### Point defects in crystals that contain silicon: gap between filled and empty levels and maximum atomic spin moment

Listed below are 6 point defects in crystals that contain silicon. Their gap between filled and empty levels and maximum atomic spin moment were calculated in GPAW with r2SCAN.

\begin{tabular}{lrrrr}
\hline
crystal & crystal structure & defect & gap between filled and empty levels (eV) & max. spin moment of an atom (μB) \\
\hline
HfSiC2 & P3m1 & N-doped, cell of 32 atoms & 0.00 & 0.07 \\
Cs2SiF6 & Fm-3m & Ga-doped, cell of 36 atoms & 0.00 & 0.10 \\
Si3Sn3N8 & Pm & B-doped, cell of 28 atoms & 0.00 & 0.14 \\
Ge2SiN4 & I-42d & Sb-doped, cell of 28 atoms & 0.00 & 0.16 \\
SiP & – & Si-on-P antisite (site 3 of 3), sheet, cell of 36 atoms & 0.79 & 0.22 \\
Si5C3 & P-43m & C interstitial, cell of 33 atoms & 0.48 & 0.24 \\
\hline
\end{tabular}

- The C interstitial in Si5C3 has the largest maximum atomic spin moment (0.24 μB), and N-doped HfSiC2 has the smallest maximum atomic spin moment (0.07 μB).
- Mostly, a crystal with a larger maximum atomic spin moment also has a larger gap between filled and empty levels.
- The C interstitial in Si5C3 and the Si-on-P antisite in SiP go against this. The C interstitial in Si5C3 has the larger maximum atomic spin moment (0.24 μB against 0.22 μB) but a smaller gap between filled and empty levels (0.48 eV against 0.79 eV).